## Computed minimum optical phonon frequency, maximum zone-centre phonon frequency without LO shift and band gap for a set of crystals that contain chlorine

The table below lists the minimum optical phonon frequency, maximum zone-centre phonon frequency without LO shift and band gap of 7 crystals that contain chlorine, all calculated with PBE in CP2K.

| crystal | min. optical phonon at Γ (cm⁻¹) | max. phonon at Γ, no LO shift (cm⁻¹) | band gap (eV) |
|---|---|---|---|
| Sr2NCl (R-3m) | 101.91 | 377 | 1.90 |
| Sr2SbCl (P3m1) | 68.24 | 166 | 1.28 |
| KLaCl4 (R-3m) | 56.05 | 236 | 4.71 |
| AgCl (wurtzite) | 19.78 | 190 | 1.25 |
| Cd2AsCl (R-3m) | -32.31 | 152 | 0.00 |
| AuCl (P6_3/mmc) | -65.94 | 78 | 0.00 |
| CsGeI2Cl (Pmmm) | -180.15 | 137 | 1.84 |

On the whole, the maximum zone-centre phonon frequency without LO shift follows the band gap, with crystals of larger band gap mostly showing a higher maximum zone-centre phonon frequency without LO shift. The trend does not hold for every pair. For CsGeI2Cl the band gap is 1.84 eV, larger than the 1.25 eV of AgCl, but the maximum zone-centre phonon frequency without LO shift of CsGeI2Cl is 137 cm⁻¹, which is lower than the 190 cm⁻¹ found for AgCl. An imaginary phonon frequency is shown in the table as a negative value. Any such value means that this form of the structure is not stable.